**Band gap, ionisation energy and electron affinity of films with (11-20) faces**

For 12 films with (11-20) faces, the band gap, ionisation energy and electron affinity were calculated with PBE using VASP 6.6.1, and the results are collected below. Before these calculations, all structures had been relaxed with PBEsol.

```
crystal           crystal structure    film  band gap (eV)  ionisation energy (eV)  electron affinity (eV)
ZnCdO2(11-20)                  P3m1  10.1 Å            0.7                   5.712                    5.01
Al3InN4(11-20)                 P3m1   8.0 Å            1.4                   5.307                    3.89
AlGaInAs3(11-20)               P3m1   8.2 Å            1.1                   5.065                    3.97
NiPtTe2(11-20)                  R3m   3.9 Å            0.2                   4.979                    4.76
Al2PN(11-20)                    R3m   8.6 Å            0.7                   4.977                    4.27
Si3Ge2C(11-20)                 P3m1   3.6 Å            0.5                   4.880                    4.35
InBAsP(11-20)                  P3m1   7.4 Å            0.7                   4.841                    4.10
Ge2SnS3(11-20)                 P3m1   7.7 Å            0.9                   4.698                    3.80
Pb2TeSe(11-20)                 R-3m   4.4 Å            1.3                   4.690                    3.41
AlBP2(11-20)                   P3m1  13.9 Å            0.4                   4.550                    4.12
SrAl2Si2(11-20)               P-3m1   4.2 Å            0.7                   4.058                    3.37
La2O3(11-20)                  P-3m1   3.9 Å            2.7                   4.028                    1.34
```

The largest band gap belongs to La2O3(11-20), and the smallest to NiPtTe2(11-20). In general, where the electron affinity is larger, the band gap is smaller, with some exceptions. It does not hold for ZnCdO2(11-20) and AlBP2(11-20). Here the crystal with the larger electron affinity, ZnCdO2(11-20) (5.01 eV against 4.12 eV), is also the one whose band gap is larger (0.7 eV against 0.4 eV).